## Data on band gap and density for crystals of space group C2

Covered here: 6 crystals of space group C2, each with its band gap and density as calculated by PBE in VASP.

| crystal | band gap (eV) | density (g/cm³) |
|---|---|---|
| Al7InAs2P6 | 1.586 | 3.0 |
| In4SbAsP2 | 0.000 | 5.0 |
| Lu2Y2S5O | 2.358 | 5.2 |
| Lu2Y2S3O3 | 3.023 | 5.5 |
| AlIn3Ag4Te8 | 0.261 | 5.5 |
| Sn3Pb2C5 | 0.000 | 7.9 |

At 7.9 g/cm³, the density of Sn3Pb2C5 is the highest listed. Al7InAs2P6 sits at the other end with 3.0 g/cm³. Here, band gap and density show no consistent connection. Crystals that contain indium, 3 in all, reach a mean density of 4.5 g/cm³. The remaining ones come to 6.2 g/cm³.